Each row is one of 6 sheets that contain bismuth. The columns hold band gap, ionisation energy and electron affinity. The values come from PBE+rVV10L calculations run in VASP. The crystal structures were relaxed with PBE+D3(BJ) before these calculations.

<table>
<tr><th>crystal</th><th>form</th><th>band gap (eV)</th><th>ionisation energy (eV)</th><th>electron affinity (eV)</th></tr>
<tr><td>Bi2Se3</td><td>single layer</td><td>0.9</td><td>5.950</td><td>5.032</td></tr>
<tr><td>Bi2TeSe2</td><td>single layer</td><td>1.2</td><td>5.923</td><td>4.759</td></tr>
<tr><td>BiSbTe3</td><td>single layer</td><td>0.8</td><td>5.115</td><td>4.314</td></tr>
<tr><td>BiSbTe2Se</td><td>2 layers</td><td>0.4</td><td>4.936</td><td>4.516</td></tr>
<tr><td>BiSb3Te4Se2</td><td>single layer</td><td>0.7</td><td>5.024</td><td>4.348</td></tr>
<tr><td>BiSbS3</td><td>single layer</td><td>1.3</td><td>6.165</td><td>4.891</td></tr>
</table>

Where the band gap is larger, the ionisation energy is usually higher too. Compare Bi2TeSe2 with Bi2Se3. The band gap of Bi2TeSe2, 1.2 eV, is larger than the 0.9 eV of Bi2Se3. The ionisation energy of Bi2TeSe2, 5.923 eV, is lower than the 5.950 eV of Bi2Se3. This goes against the tendency. The band gap ranges from 0.4 eV for BiSbTe2Se to 1.3 eV for BiSbS3.